**Calculated bulk modulus and elastic constant C13, crystals that contain lead**

The following table holds bulk modulus and elastic constant C13 of 13 crystals that contain lead, as computed with rev-vdW-DF2 in VASP. Mean atomic mass needs no calculation. The formula fixes it.

```
crystal   structure  bulk modulus (GPa)  mean atomic mass (u)  C13 (GPa)
SnPbCl4        R-3m                18.5                  78.0         15
SnPbO2         P4mm                36.5                  89.5         17
CdPb2Br6       P3m1                16.5                 111.8         10
PbSe         P6_3mc                23.1                 143.1         15
Ag2PbSbI       P3m1                33.7                 134.3         27
HgPbS2          R3m                39.2                 118.0         27
MgPbO2         P4mm                32.6                  65.9         14
SnPbBr4        R-3m                15.7                 107.6         11
ZrPbBr6        P312                10.5                  97.2          3
PbTiO3         P4mm                80.6                  60.6         73
CdPb2Cl6       P3m1                19.0                  82.2         13
SnPbBr6        P312                 8.9                 100.7          3
SnPb3O6          R3                55.1                  83.6         45
```

The table shows the bulk modulus mostly following the elastic constant C13: higher elastic constant C13, higher bulk modulus. SnPbCl4 and MgPbO2 do not fit the tendency. With the higher elastic constant C13 (15 GPa against 14 GPa), SnPbCl4 still has the lower bulk modulus (18.5 GPa against 32.6 GPa). Among these crystals, PbTiO3 shows the highest bulk modulus (80.6 GPa), while SnPbBr6 shows the lowest (8.9 GPa).